The table lists the calculated volume per atom, density and formation energy of 6 crystals of space group R-3, obtained with PW91 in SIESTA. Some of these crystals exist only on paper, and calculations of this kind cannot show whether all of them can be made.

```
crystal	volume per atom (Å³)	density (g/cm³)	formation energy (eV/atom)
Li2TaNbO6	10.918	5.836	-2.74
LiMnPO4	12.179	3.055	-2.13
LaMg2TaO6	13.232	5.829	-3.09
LaTaSn2O6	15.585	6.960	-2.45
LaTaPb2O6	15.880	8.682	-2.49
Ba2LaTaO6	16.436	6.976	-3.34
```

A higher density tends to go with a larger volume per atom. The tendency does not hold for Li2TaNbO6 and LiMnPO4: the density of Li2TaNbO6 is higher (5.836 g/cm³ against 3.055 g/cm³), while its volume per atom is smaller (10.918 Å³ against 12.179 Å³). Density is the mean atomic mass divided by the volume per atom. For masses in u and volumes in Å³, the quotient times 1.6605 is the density in g/cm³. The density of Li2TaNbO6 (5.836 g/cm³) is close to that of LaMg2TaO6 (5.829 g/cm³), while the volume per atom is 10.918 Å³ and 13.232 Å³ respectively. Of the crystals listed, Ba2LaTaO6 has the largest volume per atom (16.436 Å³) and Li2TaNbO6 the smallest volume per atom (10.918 Å³).